The table lists volume per atom and elastic constant C11 for 19 crystals that contain platinum, calculated at the PBE+D3(BJ) level with VASP 6.6.1.

```
crystal   structure  volume per atom (Å³)  C11 (GPa)
PtAsBr         P3m1                  22.0      104.2
PtSnS4        P-3m1                  20.1      165.8
Pt2SnS6       P-31m                  20.2      162.9
PtAs2          Pa-3                  17.9      319.5
PtTe2     CdI2 type                  24.1      164.7
HfPtSe3S       P3m1                  22.0      138.6
PtS2      CdI2 type                  17.3      231.3
PtTeSe         P3m1                  21.8      176.7
TiPtSe3S       P3m1                  20.2      134.8
ZrPtS4         P3m1                  20.4      157.7
PtPb2        I4/mmm                  24.1       83.4
PtSeS         P-3m1                  18.4      208.4
PtSe2     CdI2 type                  19.8      192.4
PtSn2S6       P-3m1                  20.8      151.9
PtS2         P6_3mc                  18.5      184.7
Pt3Te2       I4/mmm                  20.6      152.2
PtPBr          P3m1                  21.0      117.4
PtIrO4        P-3m1                  11.9      359.2
PtSnS4         P3m1                  20.5      157.6
```

Among these crystals, PtIrO4 shows the highest elastic constant C11 and PtPb2 the lowest, with 359.2 GPa and 83.4 GPa. Where the volume per atom is larger, the elastic constant C11 is usually lower. Compared with TiPtSe3S, PtTe2 has a larger volume per atom, 24.1 Å³ against 20.2 Å³, but a higher elastic constant C11, 164.7 GPa against 134.8 GPa.